### Results for crystals that contain titanium: density and volume per atom

Listed below are 15 crystals that contain titanium together with their density and volume per atom, as obtained from calculations with SevenNet-0 in SevenNet.

| crystal | structure | density (g/cm³) | volume per atom (Å³) |
|---|---|---|---|
| Sr2ZrTiO6 | P4/mmm | 5.0 | 13.52 |
| PbTiO3 | I4/mcm | 8.0 | 12.52 |
| HfTiSi2O8 | Cmmm | 5.8 | 9.81 |
| TiPd | CsCl type | 8.0 | 16.09 |
| Ti3AlC | Pm-3m | 4.2 | 14.60 |
| TiNbPb2O6 | Pmm2 | 8.1 | 13.42 |
| LiTi2BiO6 | Pmm2 | 4.9 | 13.70 |
| TiGe3O8 | P2/m | 5.4 | 10.01 |
| TiTa7 | P2/m | 15.0 | 18.16 |
| HfTiTa2Si8 | P2 | 7.5 | 15.02 |
| Ti3GeO8 | C2 | 2.0 | 23.93 |
| HfTi2VO8 | Cmmm | 5.6 | 11.18 |
| TiV3O8 | Pmmm | 4.4 | 10.42 |
| TiO | P-62m | 5.0 | 10.57 |
| TiNi2Pt | Heusler | 11.4 | 13.11 |

The largest volume per atom in the table belongs to Ti3GeO8 (23.93 Å³), whereas the smallest volume per atom is found for HfTiSi2O8 (9.81 Å³). Knowledge of the volume per atom of a crystal in this table gives little indication of its density. In g/cm³, the density is 1.6605 times the mean atomic mass in u divided by the volume per atom in Å³.